### Electron affinity, band gap and ionisation energy across films with (11-20) faces

For 8 films with (11-20) faces, we calculated the electron affinity, band gap and ionisation energy with rev-vdW-DF2, using VASP, and collect the results here. Geometries were relaxed with r2SCAN before the runs reported here.

| crystal | crystal structure | film | electron affinity (eV) | band gap (eV) | ionisation energy (eV) |
|---|---|---|---|---|---|
| CdGeO3(11-20) | R-3c | 5.3 Å | 5.2 | 1.2 | 6.41 |
| GeC5(11-20) | P3m1 | 8.3 Å | 4.6 | 0.5 | 5.06 |
| AlGa2As3(11-20) | P3m1 | 10.0 Å | 4.4 | 0.8 | 5.21 |
| In2AsP(11-20) | R3m | 10.6 Å | 4.4 | 0.7 | 5.15 |
| InSb(11-20) | wurtzite | 6.9 Å | 4.4 | 0.7 | 5.07 |
| ZnCdSe2(11-20) | P3m1 | 8.3 Å | 4.3 | 1.6 | 5.98 |
| Ga3AlAs4(11-20) | P3m1 | 10.0 Å | 4.1 | 1.3 | 5.34 |
| GaInP2(11-20) | P3m1 | 8.0 Å | 3.9 | 1.6 | 5.58 |

As the ionisation energy rises, the band gap mostly rises too, though not in every case. Compare CdGeO3(11-20) and GaInP2(11-20): CdGeO3(11-20) has the higher ionisation energy, 6.41 eV against 5.58 eV, yet its band gap of 1.2 eV is smaller than the 1.6 eV found for GaInP2(11-20).